Below are the formation energy, maximum atomic spin moment and volume per atom of 9 crystals that contain indium. All values were calculated with PBE using VASP.

```
crystal       structure  formation energy (eV/atom)  max. spin moment of an atom (μB)  volume per atom (Å³)
In13Fe6Pd7          R-3                      -0.065                               2.4                 17.89
Cr5In4Co10Bi       R-3m                       0.232                               2.3                 13.58
VInO3               R32                      -1.839                               1.8                 11.72
VIn2CS            P-6m2                       0.200                               0.8                 19.52
Ga3In4Co3         Im-3m                       0.000                               0.7                 18.21
KIn9Ni2          P6/mmm                      -0.128                               0.0                 24.87
SrIn3Ni2         P6/mmm                      -0.234                               0.0                 21.17
Lu12In3Ni2       I4/mmm                      -0.318                               0.0                 25.59
BaIn2Ni4Si4       I-42m                      -0.293                               0.0                 16.98
```

Averaged over the 4 crystals that contain nickel, the maximum atomic spin moment is 0.0 μB. The other crystals average 1.6 μB. As a rough rule here, the larger the maximum atomic spin moment, the smaller the volume per atom. VIn2CS and BaIn2Ni4Si4 go against this. The maximum atomic spin moment of VIn2CS is larger (0.8 μB versus 0.0 μB), but its volume per atom, 19.52 Å³, is larger than the 16.98 Å³ of BaIn2Ni4Si4.